Crystals that contain selenium: calculated band gaps

The table lists the band gaps of 13 crystals that contain selenium, calculated with PBEsol0 in VASP. Before these calculations, all structures had been relaxed with r2SCAN. The mean atomic mass is not a calculated result but follows directly from the formula.

```
crystal       structure  mean atomic mass (u)  band gap (eV)
Be4Se3S           P-43m                  38.1          4.064
Mg4Se3S           P-43m                  45.8          4.294
Mg5TeSe4          I-4m2                  56.5          3.315
AlCuSe2             R3m                  62.1          0.810
SiGeSn2Se4S4         C2                  65.2          3.423
MgCu2GeSe4        I-42m                  67.5          1.764
Mg4Te3Se          Pm-3m                  69.9          1.651
ZrGeSn2Se4S4         C2                  70.4          2.984
Mn2Cd4Se3S3        P3m1                  74.4          2.050
Cd4Hg2Se3S3        P3m1                  98.7          1.459
CdPbTeSe            R3m                 131.5          1.089
Hg4Se3S           P-43m                 133.9          0.551
TlBiSe2            R-3m                 142.8          1.073
```

The band gap ranges from 0.551 eV for Hg4Se3S to 4.294 eV for Mg4Se3S. In general, the mean atomic mass is lower where the band gap is larger. The tendency fails for Mn2Cd4Se3S3 and AlCuSe2. Although Mn2Cd4Se3S3 has the larger band gap, 2.050 eV against 0.810 eV, its mean atomic mass of 74.4 u is higher than the 62.1 u of AlCuSe2.